**Calculated elastic constant C33, density, Young's modulus and formation energy of crystals of space group P3m1 that contain ruthenium**

For 18 crystals of space group P3m1 that contain ruthenium, the elastic constant C33, density, Young's modulus and formation energy were calculated with PET-OMat-S using UPET. The results are given in the table.

```json
[
  {"crystal": "ZrHfRuN3", "C33 (GPa)": 313.3, "density (g/cm³)": 10.317, "Young's modulus (GPa)": 340.7, "formation energy (eV/atom)": -1.097},
  {"crystal": "Al3CoNiRu", "C33 (GPa)": 348.6, "density (g/cm³)": 6.683, "Young's modulus (GPa)": 225.9, "formation energy (eV/atom)": -0.646},
  {"crystal": "NiPtRuSi6", "C33 (GPa)": 200.2, "density (g/cm³)": 6.449, "Young's modulus (GPa)": 90.5, "formation energy (eV/atom)": -0.376},
  {"crystal": "Al4Ni3Cu2Ru", "C33 (GPa)": 268.3, "density (g/cm³)": 6.136, "Young's modulus (GPa)": 120.7, "formation energy (eV/atom)": -0.301},
  {"crystal": "NiPdRuSi6", "C33 (GPa)": 158.1, "density (g/cm³)": 5.381, "Young's modulus (GPa)": 68.4, "formation energy (eV/atom)": -0.298},
  {"crystal": "YZrCu2Ru2", "C33 (GPa)": 175.8, "density (g/cm³)": 8.427, "Young's modulus (GPa)": 76.6, "formation energy (eV/atom)": -0.251},
  {"crystal": "TbYZr2Cu4Ru4", "C33 (GPa)": 172.8, "density (g/cm³)": 8.996, "Young's modulus (GPa)": 76.6, "formation energy (eV/atom)": -0.248},
  {"crystal": "Pt2RuMo3Si3", "C33 (GPa)": 280.6, "density (g/cm³)": 9.440, "Young's modulus (GPa)": 92.8, "formation energy (eV/atom)": -0.121},
  {"crystal": "CrRuN2", "C33 (GPa)": 378.2, "density (g/cm³)": 6.810, "Young's modulus (GPa)": 95.2, "formation energy (eV/atom)": -0.087},
  {"crystal": "Al4Ni2Ru2Mo", "C33 (GPa)": 174.8, "density (g/cm³)": 6.110, "Young's modulus (GPa)": 48.1, "formation energy (eV/atom)": -0.067},
  {"crystal": "RuRe", "C33 (GPa)": 576.4, "density (g/cm³)": 16.554, "Young's modulus (GPa)": 404.8, "formation energy (eV/atom)": -0.056},
  {"crystal": "RuW3N4", "C33 (GPa)": 610.0, "density (g/cm³)": 12.501, "Young's modulus (GPa)": 188.8, "formation energy (eV/atom)": -0.055},
  {"crystal": "RuWN2", "C33 (GPa)": 564.9, "density (g/cm³)": 11.258, "Young's modulus (GPa)": 149.2, "formation energy (eV/atom)": 0.060},
  {"crystal": "NiIrRu", "C33 (GPa)": 480.4, "density (g/cm³)": 14.713, "Young's modulus (GPa)": 365.0, "formation energy (eV/atom)": 0.071},
  {"crystal": "Co3IrRu3", "C33 (GPa)": 437.6, "density (g/cm³)": 12.447, "Young's modulus (GPa)": 334.9, "formation energy (eV/atom)": 0.081},
  {"crystal": "Co3Ni2Ru", "C33 (GPa)": 340.1, "density (g/cm³)": 9.540, "Young's modulus (GPa)": 249.8, "formation energy (eV/atom)": 0.087},
  {"crystal": "MnCoRu2", "C33 (GPa)": 473.1, "density (g/cm³)": 10.689, "Young's modulus (GPa)": 367.2, "formation energy (eV/atom)": 0.090},
  {"crystal": "Co6Cu5Ru3", "C33 (GPa)": 305.5, "density (g/cm³)": 9.650, "Young's modulus (GPa)": 212.7, "formation energy (eV/atom)": 0.143}
]
```

RuW3N4 has the highest elastic constant C33 of all entries, 610.0 GPa, while NiPdRuSi6 has the lowest elastic constant C33, 158.1 GPa. With some exceptions, the crystals with a higher density are also those with a higher elastic constant C33. Although the density of TbYZr2Cu4Ru4 (8.996 g/cm³) is higher than that of Al4Ni3Cu2Ru (6.136 g/cm³), the elastic constant C33 of TbYZr2Cu4Ru4 (172.8 GPa) is lower than that of Al4Ni3Cu2Ru (268.3 GPa). For the 3 crystals that contain silicon, the mean elastic constant C33 is 213.0 GPa. For the remaining crystals it is 374.7 GPa.